For 9 films with (001) faces, mean nearest-neighbour distance and surface energy were calculated with PET-OMAD-S using UPET. The results are given below.

| crystal | crystal structure | film | mean nearest-neighbour distance (Å) | surface energy (J/m²) |
|---|---|---|---|---|
| AgAu2Sn(001) | Cmcm | 9.8 Å | 2.88 | 0.58 |
| TiB(001) | Pnma | 4.5 Å | 1.95 | 3.03 |
| VW2(001) | Fmmm | 13.0 Å | 2.58 | 3.27 |
| LaTe(001) | rock salt | 6.4 Å | 3.16 | 0.37 |
| NiSi(001) | Pmmn | 9.4 Å | 2.34 | 1.92 |
| LiZn(001) | Fd-3m | 5.9 Å | 2.59 | 0.93 |
| TiTaSi4(001) | P2/c | 6.2 Å | 2.44 | 2.62 |
| W2C(001) | Pbcn | 10.4 Å | 2.08 | 3.44 |
| LaSe(001) | rock salt | 15.3 Å | 2.97 | 0.46 |

- The data show a tendency for mean nearest-neighbour distance to decrease as surface energy increases: entries with a higher surface energy mostly have a smaller mean nearest-neighbour distance.
- VW2(001) and NiSi(001) do not follow this tendency. VW2(001) has the higher surface energy (3.27 J/m² against 1.92 J/m²), but its mean nearest-neighbour distance is larger (2.58 Å against 2.34 Å).
- The largest mean nearest-neighbour distance in the table belongs to LaTe(001) (3.16 Å), the smallest to TiB(001) (1.95 Å).